## Mean nearest-neighbour distance and density across crystals that contain magnesium

This page collects 18 crystals that contain magnesium together with their mean nearest-neighbour distance and density, which we calculated with rigid-ion Morse using LAMMPS 22 Jul 2025. While the other values are calculated, the mean atomic mass is read off from the composition given by the formula.

| crystal | structure | mean nearest-neighbour distance (Å) | mean atomic mass (u) | density (g/cm³) |
|---|---|---|---|---|
| MgSnO3 | Cmcm | 2.051 | 38.20 | 5.772 |
| MgZn3O4 | Pmm2 | 1.965 | 35.56 | 5.017 |
| MgZn2O3 | I4/mmm | 2.083 | 33.84 | 6.102 |
| MgZrO3 | Imma | 2.052 | 32.71 | 4.527 |
| Mg3ZnGe4O12 | C2 | 1.777 | 31.04 | 4.505 |
| MgZnO2 | P4mm | 2.091 | 30.42 | 5.438 |
| Mg3Mn4O7 | Immm | 2.165 | 28.90 | 4.647 |
| MgNiO2 | P-3m1 | 2.106 | 28.75 | 5.102 |
| MgNiO2 | P-6m2 | 2.017 | 28.75 | 4.291 |
| MgMnO2 | R-3m | 2.157 | 27.81 | 4.523 |
| Mg2NiO3 | Immm | 2.105 | 25.88 | 4.566 |
| Mg3ZnO4 | C2/m | 2.103 | 25.29 | 4.464 |
| Mg3NiO4 | Pm-3m | 2.114 | 24.45 | 4.300 |
| Mg3MnO4 | Pm-3m | 2.146 | 23.98 | 4.030 |
| Mg5ZnO6 | P2/m | 2.109 | 23.57 | 4.144 |
| Mg2TiO4 | P-3m1 | 1.863 | 22.92 | 3.228 |
| MgO | P4_2/mnm | 1.967 | 20.15 | 2.653 |
| Mg2SiO4 | Pnma | 1.736 | 20.10 | 3.153 |

Crystals with a higher density mostly have a higher mean atomic mass as well, although the trend is not strict. MgNiO2 (P-3m1) and MgZrO3 break the pattern: MgNiO2 (P-3m1) has the higher density of the two (5.102 g/cm³ versus 4.527 g/cm³), and still its mean atomic mass (28.75 u) is lower than that of MgZrO3 (32.71 u).

Although the atoms of MgZrO3 are heavier, it is the less dense of the two because they take up more room, with a volume per atom of 11.996 Å³ against 9.357 Å³ for MgNiO2 (P-3m1). Since density is the mean atomic mass divided by the volume per atom, this explains the difference. Of all the crystals in the table, MgZn2O3 has the highest density at 6.102 g/cm³, while MgO has the lowest at 2.653 g/cm³.